### Calculated density of states near the Fermi level and change in volume per atom of point defects in crystals that contain zirconium

The values in the table come from PBEsol calculations in Quantum ESPRESSO 7.5 and give the density of states near the Fermi level and change in volume per atom of 9 point defects in crystals that contain zirconium.

```json
[
  {"crystal": "Zr2Rh", "crystal structure": "I4/mcm", "defect": "Au-doped, cell of 24 atoms", "DOS within 0.4 eV of the Fermi level (states/eV per atom)": 1.221, "change in volume (%)": 0.74},
  {"crystal": "ZrN", "crystal structure": "NiAs type", "defect": "S-doped, cell of 36 atoms", "DOS within 0.4 eV of the Fermi level (states/eV per atom)": 0.400, "change in volume (%)": 2.32},
  {"crystal": "ZrTi2N3", "crystal structure": "P-3m1", "defect": "25% Nb", "DOS within 0.4 eV of the Fermi level (states/eV per atom)": 0.396, "change in volume (%)": -1.04},
  {"crystal": "Zr4Al2CN", "crystal structure": "P-3m1", "defect": "Ta-doped, cell of 32 atoms", "DOS within 0.4 eV of the Fermi level (states/eV per atom)": 0.387, "change in volume (%)": -1.20},
  {"crystal": "ZrRuPb2O6", "crystal structure": "I4mm", "defect": "16.7% N", "DOS within 0.4 eV of the Fermi level (states/eV per atom)": 0.380, "change in volume (%)": 2.93},
  {"crystal": "ZrHfTiN3", "crystal structure": "P3m1", "defect": "Bi-doped, cell of 24 atoms", "DOS within 0.4 eV of the Fermi level (states/eV per atom)": 0.354, "change in volume (%)": 5.51},
  {"crystal": "Zr2TaNbN4", "crystal structure": "Pmm2", "defect": "Bi-doped, cell of 32 atoms", "DOS within 0.4 eV of the Fermi level (states/eV per atom)": 0.340, "change in volume (%)": 3.00},
  {"crystal": "Zr5HfN6", "crystal structure": "Pmmm", "defect": "C-doped, cell of 24 atoms", "DOS within 0.4 eV of the Fermi level (states/eV per atom)": 0.295, "change in volume (%)": 0.69},
  {"crystal": "Zr3HfN4", "crystal structure": "P-3m1", "defect": "5.56% Ti", "DOS within 0.4 eV of the Fermi level (states/eV per atom)": 0.269, "change in volume (%)": -0.79}
]
```

The density of states near the Fermi level ranges from 0.269 states/eV per atom for Zr3HfN4 with 5.56% Ti to 1.221 states/eV per atom for Au-doped Zr2Rh. Comparing the density of states near the Fermi level with the change in volume per atom, we see no consistent pattern in this table. Although Ta-doped Zr4Al2CN and ZrRuPb2O6 with 16.7% N share almost the same density of states near the Fermi level (0.387 states/eV per atom and 0.380 states/eV per atom), their change in volume per atom is clearly different, -1.20 % and 2.93 %.